# Computed values for crystals of space group I-4: effective electron mass, elastic constant C44 and Debye temperature

Calculations with PBEsol in Quantum ESPRESSO give the effective electron mass, elastic constant C44 and Debye temperature for each of the 13 crystals of space group I-4 in the table.

| crystal | electron mass (mₑ) | C44 (GPa) | elastic Debye temperature (K) |
|---|---|---|---|
| AlInHgSe4 | 0.1 | 25.5 | 186.4 |
| GaInCdSe4 | 0.1 | 25.6 | 204.9 |
| CaAl2Se4 | 0.2 | 16.7 | 227.3 |
| VBS4 | 0.7 | 10.3 | 262.5 |
| SiGeO4 | 0.6 | 21.3 | 367.9 |
| ZrHfTiGeO8 | 2.4 | 38.5 | 419.6 |
| MgIn2GeN4 | 0.1 | 98.7 | 473.7 |
| YAl2InN4 | 0.2 | 98.3 | 483.9 |
| BAsO4 | 0.7 | 49.1 | 491.3 |
| Hf2SiGeO8 | 1.2 | 83.6 | 551.3 |
| ScAl2InN4 | 0.3 | 110.6 | 571.0 |
| ZrHfSiGeO8 | 1.5 | 81.0 | 588.5 |
| Al4SeC2S | 0.3 | 90.4 | 589.0 |

There is a general trend in the table. When the elastic constant C44 is higher, the Debye temperature is in most cases higher as well. Not every pair follows the tendency. MgIn2GeN4 has the higher elastic constant C44 (98.7 GPa, compared with 81.0 GPa for ZrHfSiGeO8), yet its Debye temperature is lower (473.7 K, compared with 588.5 K). No crystal in the table has a Debye temperature above that of Al4SeC2S, which is 589.0 K, and none has one below that of AlInHgSe4, which is 186.4 K. If we take only the 4 crystals that contain selenium, the mean Debye temperature is 301.9 K. The crystals outside this group give a mean of 467.7 K.